For 12 crystals of space group P-6m2, elastic constant C33 and bulk modulus were computed using MACE-MPA-0 in MACE, and the results are collected below. Mean atomic masses come from the formulas, not from the calculations.

```
crystal     C33 (GPa)  bulk modulus (GPa)  mean atomic mass (u)
Sc3Mn3Sn2        89.3                  48                    67
Sc2GaInSe6       69.6                  55                    75
InCoSn2          72.6                  60                   103
Na2LiSbO4        88.6                  61                    30
CdCu2Sn         111.0                  67                    90
GaNi3Bi         222.0                 112                    91
Mn2CoCuGe2      171.8                 119                    63
Ga2CuAuO4       337.5                 127                    58
GaInCo2Cu2      247.8                 133                    72
Sc2ZnGeO6       135.8                 134                    32
Y2MnNiO6        211.1                 140                    39
Co3Ni3WMo       452.7                 244                    79
```

- The bulk modulus ranges from 48 GPa for Sc3Mn3Sn2 to 244 GPa for Co3Ni3WMo.
- Broadly, where the bulk modulus is higher, the elastic constant C33 is higher too.
- Sc2ZnGeO6 and GaNi3Bi go against this: Sc2ZnGeO6 has the higher bulk modulus (134 GPa against 112 GPa), yet its elastic constant C33 is lower, 135.8 GPa against 222.0 GPa.
- The 3 crystals that contain nickel have a mean bulk modulus of 165 GPa. The others average 89 GPa.